## Surface energy and mean nearest-neighbour distance in films with (010) faces from calculations

This table lists the surface energy and mean nearest-neighbour distance of 13 films with (010) faces. The values were calculated with PET-OMat-S in UPET.

```
crystal,crystal structure,film,surface energy (J/m²),mean nearest-neighbour distance (Å)
Ti2CN(010),C2/m,6.0 Å,3.00,2.00
NbW(010),Cmmm,13.7 Å,2.59,2.75
CoNiRu(010),Imm2,3.5 Å,2.54,2.42
NbMo(010),Cmmm,18.4 Å,2.38,2.76
Nb2AsP(010),Imm2,5.1 Å,2.36,2.52
ZrTe(010),Pnma,7.5 Å,0.85,2.82
NiP(010),Pbca,6.9 Å,0.80,2.21
Si3Ge3Sn2C2(010),Cm,3.8 Å,0.70,2.05
Nb2Se3(010),P2_1/m,3.4 Å,0.57,2.52
Al5SbAs2P2(010),Imm2,4.0 Å,0.57,2.39
AlGa2As2P(010),Imm2,18.0 Å,0.56,2.42
BeCd2Se2S(010),Imm2,18.4 Å,0.31,2.35
CuBiS2(010),Pnma,3.9 Å,0.18,2.30
```

Of all crystals in the table, ZrTe(010) has the largest mean nearest-neighbour distance, at 2.82 Å. Ti2CN(010) has the smallest mean nearest-neighbour distance, at 2.00 Å. There is no obvious pattern linking the mean nearest-neighbour distance to the surface energy in these data. A similar mean nearest-neighbour distance does not mean a similar surface energy. CoNiRu(010) and Al5SbAs2P2(010) show this with a mean nearest-neighbour distance of 2.42 Å and 2.39 Å, but a surface energy of 2.54 J/m² and 0.57 J/m².